Here you find calculated mean nearest-neighbour distance and density for 11 crystals that contain aluminium. The method is PBEsol, and the program is Quantum ESPRESSO. Note the difference: the mean atomic mass is not computed. It is fixed by the formula.

```
crystal     structure  mean atomic mass (u)  mean nearest-neighbour distance (Å)  density (g/cm³)
Al4NiCuPt2       Cmmm                  77.5                                2.548              9.7
AlGaSbAs         P3m1                  73.3                                2.517              4.7
TiAlRu2        P4/mmm                  69.2                                2.604              8.4
ZnAlSbS           R3m                  61.5                                2.414              4.2
AlIn2N3        Cmc2_1                  49.8                                1.979              6.1
YAlGa2P4           Pm                  47.4                                2.388              3.5
SrHfAl2O6        Imm2                  41.6                                1.954              6.7
TiCrAlC          P3m1                  34.7                                2.173              4.8
YAlO3             R32                  32.8                                2.008              4.8
Al2CuO4        spinel                  25.9                                1.919              4.6
Al2B2PN3         Amm2                  18.6                                1.770              3.1
```

As a rule, a higher mean atomic mass comes with a larger mean nearest-neighbour distance. There may be exceptions. Take AlIn2N3 and TiCrAlC. The mean atomic mass of AlIn2N3 is higher (49.8 u vs. 34.7 u), but its mean nearest-neighbour distance is smaller (1.979 Å vs. 2.173 Å). This goes against the trend.